Computed band gap, density and volume per atom of crystals that contain sulfur

This page collects calculated values of band gap, density and volume per atom for 13 crystals that contain sulfur. All calculations were carried out in the unnamed plane-wave code with r2SCAN+D4.

```
crystal             band gap (eV)  density (g/cm³)  volume per atom (Å³)
Li2MgSiS4 (Pmn2_1)            3.8            2.031                19.881
Mg3SeS2 (Cmcm)                3.7            3.244                18.426
Al2TeS2 (I4_1md)              3.1            3.232                25.243
H2C4SN (P2_1/c)               3.1            1.722                11.589
ZnS (P6_3mc)                  2.8            4.180                19.354
LiH3CS3 (Pna2_1)              2.7            1.331                18.431
MgAg2SiS4 (Pmn2_1)            2.2            3.854                21.347
Zn2GaAgS4 (I-42m)             2.1            4.474                20.255
Zn3Cd2SeS4 (I-4m2)            1.8            4.725                22.077
GaInS2 (P6_3mc)               1.5            4.292                24.054
Bi4Se5S (Pm)                  0.8            7.267                28.858
Cd8TeSe3S4 (Pm)               0.7            5.261                27.458
CdHgS2 (R3m)                  0.5            6.161                25.412
```

The volume per atom is largest for Bi4Se5S and smallest for H2C4SN, with values of 28.858 Å³ and 11.589 Å³ respectively. The volumes per atom and densities broadly follow each other: where the volume per atom is larger, the density is mostly higher too. Al2TeS2 and Zn2GaAgS4 run counter to this tendency. Al2TeS2 has the larger volume per atom of the two, 25.243 Å³ against 20.255 Å³, but a lower density, 3.232 g/cm³ against 4.474 g/cm³. Dividing the mean atomic mass (in u) by the volume per atom (in Å³) gives the density, which becomes a value in g/cm³ after multiplication by 1.6605.

These results do not indicate whether every crystal listed can be made. Some of them exist only on paper.